Calculated density, longitudinal speed of sound, shear modulus and elastic constant C44 for 9 crystals that contain carbon follow. Method: PET-OMat-S, program: UPET 0.3.1.

| crystal | structure | density (g/cm³) | longitudinal speed of sound (km/s) | shear modulus (GPa) | C44 (GPa) |
|---|---|---|---|---|---|
| Hf2TiCN2 | P-3m1 | 10.9 | 6.5 | 163.72 | 172.80 |
| TaNb2C3 | P-3m1 | 9.8 | 7.2 | 165.22 | 199.65 |
| ZnNi3C | Pm-3m | 7.9 | 6.0 | 64.78 | 40.94 |
| ZrNbCN | P3m1 | 7.4 | 7.5 | 127.34 | 90.46 |
| Nb4Cr2C3 | P-3m1 | 7.3 | 6.5 | 82.11 | 58.75 |
| Zr4CN3 | Pm-3m | 7.0 | 7.9 | 149.14 | 127.51 |
| Mn6Ni2CN | P4/mmm | 6.9 | 4.7 | 44.60 | 36.16 |
| YIn3C3 | P6_3/mmc | 6.7 | 5.4 | 68.48 | 62.66 |
| V3AlC2 | P6_3/mmc | 5.1 | 8.6 | 144.65 | 162.64 |

Of all entries, V3AlC2 shows the highest longitudinal speed of sound (8.6 km/s) and Mn6Ni2CN the lowest (4.7 km/s). A higher shear modulus generally goes with a higher longitudinal speed of sound, though not in every case.

TaNb2C3 and V3AlC2 go against this tendency. TaNb2C3 has the higher shear modulus (165.22 GPa against 144.65 GPa), yet its longitudinal speed of sound is lower: 7.2 km/s against 8.6 km/s. Hf2TiCN2 is also an exception: it has the higher shear modulus (163.72 GPa against 127.34 GPa for ZrNbCN), yet its longitudinal speed of sound is lower, at 6.5 km/s against 7.5 km/s.